This table holds 10 crystals that contain cadmium. For each one it gives the formation energy and mean nearest-neighbour distance, as calculated with PET-OMAD-S in UPET 0.3.1.

| crystal | structure | formation energy (eV/atom) | mean nearest-neighbour distance (Å) |
|---|---|---|---|
| SrCaCd4Sb4 | C2/m | -0.48 | 2.93 |
| CdAg5Ge2 | Pmm2 | 0.06 | 2.85 |
| CdSn5S6 | C2/m | -0.47 | 2.77 |
| CdBi2S4 | I-42d | -0.41 | 2.60 |
| ZnCd3Te2Se2 | Pm | -0.47 | 2.59 |
| CdAg2SnSe4 | I-42m | -0.29 | 2.59 |
| ZnCd3HgSe5 | Cm | -0.50 | 2.56 |
| CdS | P3_121 | -0.55 | 2.54 |
| Mg4Cd4TeSe3S4 | Imm2 | -0.90 | 2.52 |
| Mg4CdS5 | R3m | -1.26 | 2.45 |

In most cases, a crystal with a higher formation energy also has a larger mean nearest-neighbour distance. This is a tendency, not a law. Compare CdAg2SnSe4 and SrCaCd4Sb4: formation energy -0.29 eV/atom and -0.48 eV/atom, mean nearest-neighbour distance 2.59 Å and 2.93 Å. Here the crystal with the higher formation energy has the smaller mean nearest-neighbour distance, against the trend. SrCaCd4Sb4 has the largest mean nearest-neighbour distance in the table, 2.93 Å. Mg4CdS5 has the smallest, 2.45 Å. These calculations do not show whether all of these crystals can be made. Some of them exist only on paper.